## Calculation of mean nearest-neighbour distance and density for crystals of space group P-6m2 that contain sulfur

In the table, calculated values of the mean nearest-neighbour distance and density are given for 11 crystals of space group P-6m2 that contain sulfur. The calculations were performed with VASP 6.6.1 at the rev-vdW-DF2 level. The mean atomic mass was determined from the formula of each crystal, not from the calculations.

<table>
<tr><th>crystal</th><th>mean atomic mass (u)</th><th>mean nearest-neighbour distance (Å)</th><th>density (g/cm³)</th></tr>
<tr><td>PtWS4</td><td>84.53</td><td>2.4322</td><td>7.505</td></tr>
<tr><td>HfTaSe2S2</td><td>96.92</td><td>2.5820</td><td>7.344</td></tr>
<tr><td>VReTe2S2</td><td>92.75</td><td>2.5456</td><td>7.224</td></tr>
<tr><td>Ta3ReS8</td><td>82.13</td><td>2.4544</td><td>7.189</td></tr>
<tr><td>WSnSe2S2</td><td>87.44</td><td>2.5805</td><td>6.777</td></tr>
<tr><td>ZrWS4</td><td>67.22</td><td>2.4951</td><td>5.605</td></tr>
<tr><td>TaMo3S8</td><td>60.44</td><td>2.4263</td><td>5.507</td></tr>
<tr><td>VMoSe2S2</td><td>61.49</td><td>2.4493</td><td>5.468</td></tr>
<tr><td>Ti2SeSO</td><td>44.55</td><td>2.3053</td><td>4.917</td></tr>
<tr><td>VMo3S8</td><td>49.61</td><td>2.3946</td><td>4.666</td></tr>
<tr><td>MgCdS2</td><td>50.21</td><td>2.4471</td><td>3.132</td></tr>
</table>

Of all entries, HfTaSe2S2 has the largest mean nearest-neighbour distance and Ti2SeSO the smallest, with 2.5820 Å and 2.3053 Å respectively. The mean atomic mass and the mean nearest-neighbour distance are found to rise together in most cases. A departure from this tendency is seen for PtWS4 and ZrWS4. Although the mean atomic mass of PtWS4 (84.53 u) is higher than that of ZrWS4 (67.22 u), its mean nearest-neighbour distance is smaller, at 2.4322 Å against 2.4951 Å.